# Table of density and minimum direct gap for crystals of four elements

The table below gives the density and minimum direct gap of 13 crystals of four elements, as calculated with LAK in VASP 6.6.1. Whether each of these crystals can actually be prepared is not established by such calculations. Some are known only as theoretical structures.

| crystal | structure | density (g/cm³) | minimum direct gap (eV) |
|---|---|---|---|
| HfAl2PbO6 | P4/mmm | 8.670 | 3.563 |
| Ti2SnPb3O9 | Cmmm | 8.366 | 2.912 |
| SnPbBi2O6 | Pmm2 | 7.920 | 1.450 |
| ZrAl2PbO6 | R32 | 6.953 | 3.204 |
| Y2ScInN4 | I-4m2 | 5.932 | 1.434 |
| BaSrZr2O6 | P4/mmm | 5.608 | 4.211 |
| MgGe2TeO6 | Fm-3m | 5.416 | 2.586 |
| Y2Sc2GaN5 | I4/mmm | 5.250 | 0.940 |
| Al2GaInSe6 | R3 | 5.211 | 0.949 |
| AlInSbP | Pmm2 | 4.312 | 0.691 |
| Cs2Al2SO3 | R-3m | 4.042 | 4.411 |
| Y2AsPS8 | I-4m2 | 3.017 | 1.202 |
| NaLiBrCl | R3m | 2.847 | 5.704 |

Of the crystals in the table, HfAl2PbO6 has the highest density, at 8.670 g/cm³, and NaLiBrCl the lowest, at 2.847 g/cm³. The minimum direct gap and the density do not appear to be related in any systematic way here. A mean density of 7.977 g/cm³ is found for the 4 crystals that contain lead, and one of 4.626 g/cm³ for all other crystals in the table.